## Point defects in crystals that contain niobium: computed distance to the site's neighbours and change in volume per atom

The following distance to the site's neighbours and change in volume per atom of 10 point defects in crystals that contain niobium were calculated with MACE 0.3.16 at the MACE-MPA-0 level.

```
crystal     crystal structure                                          defect  mean distance to neighbours (Å)  change in volume (%)
Nb3In                   Pm-3n                      Al-doped, cell of 32 atoms                             2.86                -0.861
Ti2NbAlRu4               R-3m                      Zn-doped, cell of 32 atoms                             2.84                 0.112
Nb2CN                    Imm2                       O-doped, cell of 32 atoms                             2.30                 0.119
NbC                 rock salt                       B-doped, cell of 32 atoms                             2.29                 0.381
TaNb3N4                  Fmm2                                         12.5% B                             2.26                 1.799
NbN                 NiAs type                                          25% Ti                             2.16                -3.356
LiNbO2                   Cmcm  25% N, −1% biaxial strain in the (11-20) plane                             2.11                 0.905
BaNb4O6                P4/mmm                      Ta-doped, cell of 33 atoms                             2.07                -0.129
Ca2NbBiO6                Amm2                      Ta-doped, cell of 40 atoms                             1.87                -0.137
NbSi6C7                   R3m                                         4.17% P                             1.83                -0.674
```

The distance to the site's neighbours ranges from 1.83 Å for NbSi6C7 with 4.17% P to 2.86 Å for Al-doped Nb3In. The distance to the site's neighbours and the change in volume per atom show no clear relation in this table. The mean distance to the site's neighbours is 2.02 Å for the 3 crystals that contain oxygen and 2.36 Å for all others.